For 12 crystals that contain gallium, the density and volume per atom were calculated with PBEsol in Quantum ESPRESSO 7.5. The results are listed in the table below.

```json
[
  {"crystal": "Mg4Ga2O7", "structure": "P6_3/mmc", "density (g/cm³)": 4.0, "volume per atom (Å³)": 11.239},
  {"crystal": "AlGa4InP6", "structure": "P3m1", "density (g/cm³)": 4.0, "volume per atom (Å³)": 20.964},
  {"crystal": "AlGa3As2P2", "structure": "P3m1", "density (g/cm³)": 4.3, "volume per atom (Å³)": 21.438},
  {"crystal": "Ga6P5N", "structure": "Cm", "density (g/cm³)": 4.4, "volume per atom (Å³)": 18.502},
  {"crystal": "NaLiGa2Te4", "structure": "I-42m", "density (g/cm³)": 4.5, "volume per atom (Å³)": 31.486},
  {"crystal": "Sc2GaN3", "structure": "P-6m2", "density (g/cm³)": 4.5, "volume per atom (Å³)": 12.441},
  {"crystal": "AlGa2In2As3P2", "structure": "Cm", "density (g/cm³)": 4.8, "volume per atom (Å³)": 23.671},
  {"crystal": "AlGaIn2As4", "structure": "I-4", "density (g/cm³)": 5.1, "volume per atom (Å³)": 25.278},
  {"crystal": "LaGaSb2", "structure": "C222_1", "density (g/cm³)": 7.0, "volume per atom (Å³)": 26.793},
  {"crystal": "La2GaInO6", "structure": "R-3", "density (g/cm³)": 7.3, "volume per atom (Å³)": 12.777},
  {"crystal": "TiZnGaIr", "structure": "F-43m", "density (g/cm³)": 11.0, "volume per atom (Å³)": 14.142},
  {"crystal": "TaGaPt2", "structure": "Heusler", "density (g/cm³)": 16.9, "volume per atom (Å³)": 15.747}
]
```

Here the density and the volume per atom do not vary together in any recognizable way. For a crystal, the density is the ratio of mean atomic mass to volume per atom. Expressed in u and Å³, this ratio times 1.6605 gives the density in g/cm³.